We used MACE with MACE-MPA-0 to calculate the surface energy and mean nearest-neighbour distance of 14 films that contain nickel, and the table summarizes what came out.

| crystal | crystal structure | film | surface energy (J/m²) | mean nearest-neighbour distance (Å) |
|---|---|---|---|---|
| CoNiSiGe(001) | P2_1 | 4.6 Å | 1.126 | 2.35 |
| NiPtRu2(010) | Cm | 6.6 Å | 2.436 | 2.55 |
| YAl3Ni(010) | Pnma | 8.0 Å | 1.359 | 2.52 |
| Co2NiPd(11-20) | R-3m | 3.8 Å | 2.064 | 2.39 |
| MgNiO2(11-20) | R-3m | 4.5 Å | 1.945 | 2.02 |
| NiPd(100) | C2/m | 17.4 Å | 1.555 | 2.54 |
| NiCu2Pt(110) | Pmm2 | 6.3 Å | 1.383 | 2.55 |
| HfNiSi2(100) | Pmn2_1 | 7.7 Å | 1.519 | 2.43 |
| FeNi(11-20) | WC type | 4.9 Å | 2.388 | 2.44 |
| MnNiTe2(10-10) | P-3m1 | 14.1 Å | 0.235 | 2.66 |
| FeNi3(111) | Cu3Au type | 8.1 Å | 2.298 | 2.45 |
| Ni3N(11-20) | P6_322 | 6.9 Å | 2.132 | 1.84 |
| NiAs(10-10) | NiAs type | 9.4 Å | 0.792 | 2.41 |
| NiPt3(001) | C2/c | 8.9 Å | 1.615 | 2.66 |

We see no clear connection between the surface energy and the mean nearest-neighbour distance among these crystals.